### Calculated Fermi velocity and density of states near the Fermi level: elemental crystals

The Fermi velocity and density of states near the Fermi level in the following table are calculated values. They were obtained with rSCAN in GPAW for 13 elemental crystals. Before these calculations, the structures had been relaxed with another method, PBE.

| crystal | structure | mean Fermi velocity (×10⁵ m/s) | DOS within 0.2 eV of the Fermi level (states/eV per atom) |
|---|---|---|---|
| Ta | bcc | 6.06 | 1.282 |
| Al | hcp | 15.22 | 0.403 |
| Ga | Cmce | 7.86 | 0.201 |
| Pd | fcc | 2.83 | 2.112 |
| Sn | I4/mmm | 15.94 | 0.508 |
| Ni | fcc | 3.44 | 1.276 |
| Ru | hcp | 6.94 | 0.793 |
| Mo | bcc | 8.14 | 0.590 |
| Cu | I4/mmm | 11.28 | 0.301 |
| Cu | P6_3/mmc | 10.30 | 0.297 |
| Ag | hcp | 13.27 | 0.279 |
| Ti | fcc | 3.49 | 1.580 |
| Cu | bcc | 11.31 | 0.300 |

The highest Fermi velocity in the table belongs to Sn and the lowest Fermi velocity to Pd. On the whole, the Fermi velocity falls as the density of states near the Fermi level rises: where the density of states near the Fermi level is higher, the Fermi velocity is mostly lower. Sn and Ga go against this tendency. The density of states near the Fermi level is 0.508 states/eV per atom for Sn and 0.201 states/eV per atom for Ga, so it is higher for Sn, but the Fermi velocity of Sn is higher: 15.94 ×10⁵ m/s compared with 7.86 ×10⁵ m/s.